The workflow computed volume per atom, density, effective electron mass and formation energy for 16 crystals of space group Pnma. It used PBE as the method and VASP as the program. The results are collected in the following table.

| crystal | volume per atom (Å³) | density (g/cm³) | electron mass (mₑ) | formation energy (eV/atom) |
|---|---|---|---|---|
| AgTe | 27.35 | 7.1 | 0.2 | -0.04 |
| SrCaSi | 30.44 | 2.8 | 0.2 | -0.45 |
| Zn2BrN | 18.82 | 5.0 | 0.2 | -0.41 |
| PbAs2S4 | 23.66 | 4.9 | 0.3 | -0.23 |
| KSi3P3 | 23.99 | 2.1 | 0.4 | -0.27 |
| SrSnO3 | 13.79 | 6.1 | 0.4 | -2.22 |
| LaGaO3 | 12.26 | 6.9 | 0.5 | -2.68 |
| Sc2PbTe4 | 31.16 | 6.1 | 0.5 | -0.96 |
| Sc2PbSe4 | 25.10 | 5.8 | 0.6 | -1.36 |
| Li3AsO4 | 11.11 | 3.0 | 0.6 | -1.94 |
| Sc2PbS4 | 21.91 | 4.6 | 0.7 | -1.52 |
| WPb2O5 | 14.97 | 9.4 | 0.8 | -1.69 |
| CaZrO3 | 13.18 | 4.5 | 0.8 | -3.33 |
| HfSO5 | 16.05 | 4.3 | 0.9 | -2.30 |
| CaCO3 | 12.91 | 2.6 | 1.4 | -2.29 |
| CaSeO3 | 15.02 | 3.7 | 1.7 | -1.89 |

Going down the group in the series Sc2PbS4 0.7 mₑ, Sc2PbSe4 0.6 mₑ, Sc2PbTe4 0.5 mₑ, the effective electron mass decreases at every step. Crystals with a larger effective electron mass mostly have a lower formation energy. The tendency does not hold for every pair. For WPb2O5, the effective electron mass is larger than for LaGaO3 (0.8 mₑ and 0.5 mₑ), but the formation energy is higher (-1.69 eV/atom and -2.68 eV/atom). A further exception concerns Sc2PbSe4 and SrSnO3. Of the two, Sc2PbSe4 has the larger effective electron mass: 0.6 mₑ compared with 0.4 mₑ. Yet the formation energy of Sc2PbSe4 is higher than that of SrSnO3: -1.36 eV/atom compared with -2.22 eV/atom.